Band gap and lattice parameter a of crystals of space group P4/mmm that contain fluorine

The table below gives the band gap and lattice parameter a for 8 crystals of space group P4/mmm that contain fluorine. All numbers come from AM05 calculations run in VASP 6.6.1.

| crystal | band gap (eV) | a (Å) |
|---|---|---|
| Cs2NaBiF6 | 3.3 | 4.58 |
| Li2ClF | 6.6 | 3.35 |
| K2NaBiF6 | 3.4 | 4.52 |
| Rb2NaBiF6 | 3.3 | 4.55 |
| Cu2ClF | 0.0 | 3.50 |
| ScH2F | 2.1 | 3.89 |
| GaH2F | 0.0 | 3.42 |
| Na2ClF | 5.2 | 3.75 |

In this table, the band gap and the lattice parameter a are not clearly related. The lattice parameter a ranges from 3.35 Å for Li2ClF to 4.58 Å for Cs2NaBiF6.